**Calculated mean nearest-neighbour distance, heat capacity at 300 K and band gap of crystals that contain strontium**

We calculated the mean nearest-neighbour distance, heat capacity at 300 K and band gap of 12 crystals that contain strontium with PBEsol. The calculations used VASP. The table gives the results.

```json
[
  {"crystal": "BaSr", "structure": "CsCl type", "mean nearest-neighbour distance (Å)": 4.15, "isobaric heat capacity at 300 K (J/(K·mol of atoms))": 26.24, "band gap (eV)": 0.000},
  {"crystal": "SrAg", "structure": "P4/mmm", "mean nearest-neighbour distance (Å)": 3.33, "isobaric heat capacity at 300 K (J/(K·mol of atoms))": 26.01, "band gap (eV)": 0.000},
  {"crystal": "SrCa3S4", "structure": "Pm-3m", "mean nearest-neighbour distance (Å)": 2.87, "isobaric heat capacity at 300 K (J/(K·mol of atoms))": 23.65, "band gap (eV)": 2.180},
  {"crystal": "SrMg2As2", "structure": "P-3m1", "mean nearest-neighbour distance (Å)": 2.77, "isobaric heat capacity at 300 K (J/(K·mol of atoms))": 23.73, "band gap (eV)": 1.226},
  {"crystal": "SrGe2", "structure": "CdI2 type", "mean nearest-neighbour distance (Å)": 2.76, "isobaric heat capacity at 300 K (J/(K·mol of atoms))": 24.36, "band gap (eV)": 0.000},
  {"crystal": "SrGa4", "structure": "Fmmm", "mean nearest-neighbour distance (Å)": 2.71, "isobaric heat capacity at 300 K (J/(K·mol of atoms))": 24.88, "band gap (eV)": 0.000},
  {"crystal": "SrPd2Si2", "structure": "I4/mmm", "mean nearest-neighbour distance (Å)": 2.62, "isobaric heat capacity at 300 K (J/(K·mol of atoms))": 24.13, "band gap (eV)": 0.000},
  {"crystal": "SrCo2Si2", "structure": "I4/mmm", "mean nearest-neighbour distance (Å)": 2.43, "isobaric heat capacity at 300 K (J/(K·mol of atoms))": 22.51, "band gap (eV)": 0.000},
  {"crystal": "SrAlGeH", "structure": "P3m1", "mean nearest-neighbour distance (Å)": 2.12, "isobaric heat capacity at 300 K (J/(K·mol of atoms))": 19.09, "band gap (eV)": 0.503},
  {"crystal": "Sr3CaZn2N4", "structure": "Amm2", "mean nearest-neighbour distance (Å)": 2.08, "isobaric heat capacity at 300 K (J/(K·mol of atoms))": 21.83, "band gap (eV)": 0.786},
  {"crystal": "SrSb2O6", "structure": "P-31m", "mean nearest-neighbour distance (Å)": 2.07, "isobaric heat capacity at 300 K (J/(K·mol of atoms))": 18.81, "band gap (eV)": 2.908},
  {"crystal": "SrCaW2O8", "structure": "I-4", "mean nearest-neighbour distance (Å)": 1.91, "isobaric heat capacity at 300 K (J/(K·mol of atoms))": 19.31, "band gap (eV)": 4.147}
]
```

In most cases, a higher heat capacity at 300 K goes with a larger mean nearest-neighbour distance. An exception is SrGa4. Its heat capacity at 300 K of 24.88 J/(K·mol of atoms) is higher than the 23.65 J/(K·mol of atoms) of SrCa3S4. Its mean nearest-neighbour distance of 2.71 Å is smaller than the 2.87 Å of SrCa3S4.

PBEsol usually underestimates band gaps compared with measurement.